### Point defects in crystals that contain aluminium: change in volume per atom, density of states near the Fermi level and distance to the site's neighbours

For 11 point defects in crystals that contain aluminium I ran PBE calculations in VASP. The table shows the resulting change in volume per atom, density of states near the Fermi level and distance to the site's neighbours.

```
crystal     crystal structure                      defect  change in volume (%)  DOS within 0.4 eV of the Fermi level (states/eV per atom)  mean distance to neighbours (Å)
Al4CuPt                  I422  Sn-doped, cell of 24 atoms                 2.132                                                       0.37                            3.078
CaAl2             cubic Laves  Sn-doped, cell of 24 atoms                 1.545                                                       0.49                            2.947
Ti3Al2W3C4              P-3m1                    16.7% Zr                 2.080                                                       0.41                            2.320
Al2CuRh                P4/mmm                    12.5% Fe                -0.849                                                       0.35                            2.531
Al2CoRu               Heusler  Mo-doped, cell of 32 atoms                 1.100                                                       0.51                            2.629
Al3CoAg2                 P3m1  Ge-doped, cell of 24 atoms                 0.397                                                       0.49                            2.408
AlIn3P2N2                Cmm2                    8.33% Hg                -0.004                                                       0.14                            2.473
Ti4AlCdC2               P-6m2  Fe-doped, cell of 32 atoms                -0.808                                                       0.67                            2.966
Al2CoMo                P4/mmm  Rh-doped, cell of 32 atoms                -0.551                                                       0.64                            2.805
AlRh                CsCl type  Fe-doped, cell of 32 atoms                -0.843                                                       0.26                            2.536
MgAl2Cu                  Cmcm                    12.5% Ni                -0.599                                                       0.29                            2.560
```

I get the largest change in volume per atom for Sn-doped Al4CuPt, 2.132 %, and the smallest change in volume per atom for Al2CuRh with 12.5% Fe, -0.849 %. I can't see any clear relation between the change in volume per atom and the density of states near the Fermi level in this table.